### Band gap and volume per atom of crystals that contain magnesium

For 9 crystals that contain magnesium, the band gap and volume per atom were calculated with PBEsol using VASP, and the results are collected in the table below. The mean atomic mass is determined by the formula and does not depend on the calculations. Calculations with PBEsol usually give band gaps that are smaller than the measured values.

| crystal | structure | mean atomic mass (u) | band gap (eV) | volume per atom (Å³) |
|---|---|---|---|---|
| Sr2MgWSe6 | I4/m | 86 | 0.0 | 24.564 |
| MgFeCuMo | P4mm | 60 | 0.0 | 13.880 |
| MgZn3Hg2O6 | C2 | 60 | 0.0 | 13.518 |
| MgCd2N2 | I4/mmm | 55 | 0.0 | 14.993 |
| Na2MgSn | P6_3/mmc | 47 | 0.0 | 27.164 |
| MgZn4Cd3O8 | Pm | 47 | 0.3 | 13.391 |
| MgZn8CdO10 | P3m1 | 41 | 0.2 | 12.247 |
| MgNiH2 | P4/mmm | 21 | 0.0 | 8.343 |
| MgAl2O4 | spinel | 20 | 5.2 | 9.509 |

Crystals with a larger volume per atom tend to have a higher mean atomic mass as well, although the trend is not perfect. Na2MgSn and MgFeCuMo go against this tendency. The volume per atom is larger for Na2MgSn (27.164 Å³) than for MgFeCuMo (13.880 Å³), whereas the mean atomic mass of Na2MgSn, 47 u, is lower than that of MgFeCuMo, 60 u. Of the crystals in the table, Na2MgSn has the largest volume per atom (27.164 Å³) and MgNiH2 the smallest volume per atom (8.343 Å³). The mean volume per atom is 12.166 Å³ among the 4 crystals that contain oxygen and 17.789 Å³ among the remainder.